We report the calculated mean nearest-neighbour distance and Drude plasma energy of 7 crystals that contain tungsten. All values come from PBEsol runs in VASP 6.6.1.

```json
[
  {"crystal": "WMo3", "structure": "Immm", "mean nearest-neighbour distance (Å)": 2.71, "Drude plasma energy (eV)": 8.230},
  {"crystal": "AlWC2", "structure": "P-6m2", "mean nearest-neighbour distance (Å)": 2.02, "Drude plasma energy (eV)": 6.053},
  {"crystal": "CuIrWMo", "structure": "Pmm2", "mean nearest-neighbour distance (Å)": 2.68, "Drude plasma energy (eV)": 5.028},
  {"crystal": "VWC2", "structure": "P-3m1", "mean nearest-neighbour distance (Å)": 2.13, "Drude plasma energy (eV)": 5.011},
  {"crystal": "RbW", "structure": "CsCl type", "mean nearest-neighbour distance (Å)": 3.14, "Drude plasma energy (eV)": 4.500},
  {"crystal": "TaWGe", "structure": "P3m1", "mean nearest-neighbour distance (Å)": 2.65, "Drude plasma energy (eV)": 4.462},
  {"crystal": "WMoSiGe", "structure": "P3m1", "mean nearest-neighbour distance (Å)": 2.51, "Drude plasma energy (eV)": 3.589}
]
```

The data give no clear link between the Drude plasma energy and the mean nearest-neighbour distance. The mean nearest-neighbour distance spans from 2.02 Å for AlWC2 to 3.14 Å for RbW. CuIrWMo (Drude plasma energy 5.028 eV, mean nearest-neighbour distance 2.68 Å) and VWC2 (Drude plasma energy 5.011 eV, mean nearest-neighbour distance 2.13 Å) match in Drude plasma energy but not in mean nearest-neighbour distance.